## Calculated mean nearest-neighbour distance, elastic constant C11 and band gap of crystals that contain copper

This table covers 19 crystals that contain copper. For each, it gives the mean nearest-neighbour distance, elastic constant C11 and band gap, calculated with GFN1-xTB in tblite.

```
crystal        structure  mean nearest-neighbour distance (Å)  C11 (GPa)  band gap (eV)
Cu2HgBr4           I-42m                                2.520       20.3           2.49
Cu2HgI4            I-42m                                2.705       27.7           2.87
CuAgCl2              R3m                                2.429       56.7           1.70
CuBr         zinc blende                                2.515       60.1           2.18
CuBr            wurtzite                                2.515       65.7           2.21
CuI          zinc blende                                2.681       66.5           2.68
Cu5AuCl6              R3                                2.400       67.7           0.98
CuCl         zinc blende                                2.385       69.5           1.76
CuAg3Br2Cl2         R-3m                                2.761       76.2           1.22
CuI             wurtzite                                2.682       77.8           2.70
CuAg3Cl4            R-3m                                2.701       78.6           0.79
CuAg3I4             R-3m                                3.004       86.0           1.59
LiZr4CuS8          F-43m                                2.414       93.0           0.00
Zr2CuSe4          spinel                                2.540       94.3           0.00
Cu3IBr2            P-3m1                                2.767       98.5           1.29
Cu2ICl              R-3m                                2.697      110.1           1.00
Cu4Br3Cl           Pm-3m                                2.673      112.8           1.28
CuI2              P4/mmm                                2.599      134.0           0.00
CuBr2             P4/mmm                                2.412      149.6           0.00
```

The elastic constant C11 is highest for CuBr2, at 149.6 GPa, and lowest for Cu2HgBr4, at 20.3 GPa. A trend links the two properties. When the band gap is larger, the elastic constant C11 is usually lower. An exception is CuI (wurtzite). Its band gap of 2.70 eV is larger than the 1.70 eV of CuAgCl2. Its elastic constant C11 of 77.8 GPa is higher than the 56.7 GPa of CuAgCl2. Consider CuCl 69.5 GPa, CuBr (zinc blende) 60.1 GPa, CuI (zinc blende) 66.5 GPa. Here one element is replaced by the next one down its group. The elastic constant C11 rises at some steps and falls at others.